The following table contains calculated distance to the site's neighbours and substitution energy for 14 point defects in crystals that contain lithium. The calculations used PBEsol as implemented in VASP 6.6.1.

```json
[
  {"crystal": "Li4GeO4", "crystal structure": "Cmcm", "defect": "V-doped, cell of 36 atoms", "mean distance to neighbours (Å)": 1.7958, "substitution energy (eV)": -1.202},
  {"crystal": "Li2TaNbO6", "crystal structure": "R3", "defect": "Zr-doped, cell of 40 atoms", "mean distance to neighbours (Å)": 2.0814, "substitution energy (eV)": 1.549},
  {"crystal": "LiGaO2", "crystal structure": "R-3m", "defect": "N-doped, cell of 28 atoms", "mean distance to neighbours (Å)": 2.1138, "substitution energy (eV)": 5.208},
  {"crystal": "NaLiNb2O6", "crystal structure": "R3", "defect": "Mg-doped, cell of 40 atoms", "mean distance to neighbours (Å)": 2.1512, "substitution energy (eV)": -0.275},
  {"crystal": "Li3SbS3", "crystal structure": "R-3", "defect": "Si-doped, cell of 28 atoms", "mean distance to neighbours (Å)": 2.1860, "substitution energy (eV)": 0.443},
  {"crystal": "LiIO3", "crystal structure": "P6_3", "defect": "Cd-doped, cell of 30 atoms", "mean distance to neighbours (Å)": 2.2783, "substitution energy (eV)": 3.836},
  {"crystal": "Li5NbO5", "crystal structure": "C2/m", "defect": "Pb-doped, cell of 33 atoms", "mean distance to neighbours (Å)": 2.4369, "substitution energy (eV)": 4.516},
  {"crystal": "LiC6", "crystal structure": "P6/mmm", "defect": "Ni-doped, −3% biaxial strain in the (0001) plane, cell of 42 atoms", "mean distance to neighbours (Å)": 2.4430, "substitution energy (eV)": 1.977},
  {"crystal": "LiBr", "crystal structure": "rock salt", "defect": "Cl-doped, cell of 32 atoms", "mean distance to neighbours (Å)": 2.6150, "substitution energy (eV)": -0.336},
  {"crystal": "LiMgSb", "crystal structure": "half-Heusler", "defect": "Si-doped, cell of 24 atoms", "mean distance to neighbours (Å)": 2.6787, "substitution energy (eV)": 1.725},
  {"crystal": "Li3ClO", "crystal structure": "Pm-3m", "defect": "Se-doped, cell of 40 atoms", "mean distance to neighbours (Å)": 2.6979, "substitution energy (eV)": 2.836},
  {"crystal": "Li3Ga2Ag3", "crystal structure": "P-6m2", "defect": "Cd-doped, cell of 24 atoms", "mean distance to neighbours (Å)": 2.8453, "substitution energy (eV)": 0.000},
  {"crystal": "Li5GaTeN2", "crystal structure": "P4/mmm", "defect": "Sb-doped, cell of 36 atoms", "mean distance to neighbours (Å)": 2.8734, "substitution energy (eV)": 1.673},
  {"crystal": "Li3Mg2", "crystal structure": "P3m1", "defect": "Cu-doped, cell of 40 atoms", "mean distance to neighbours (Å)": 2.9451, "substitution energy (eV)": 0.534}
]
```

The substitution energy is highest for N-doped LiGaO2, at 5.208 eV, and lowest for V-doped Li4GeO4, at -1.202 eV. Among the crystals listed, the distance to the site's neighbours gives no clear indication of the substitution energy. Zr-doped Li2TaNbO6 and N-doped LiGaO2 differ little in distance to the site's neighbours, 2.0814 Å compared with 2.1138 Å, but considerably in substitution energy, 1.549 eV compared with 5.208 eV. The pure elements serve as the reference for exchanged atoms in the defect energies, all defects being neutral.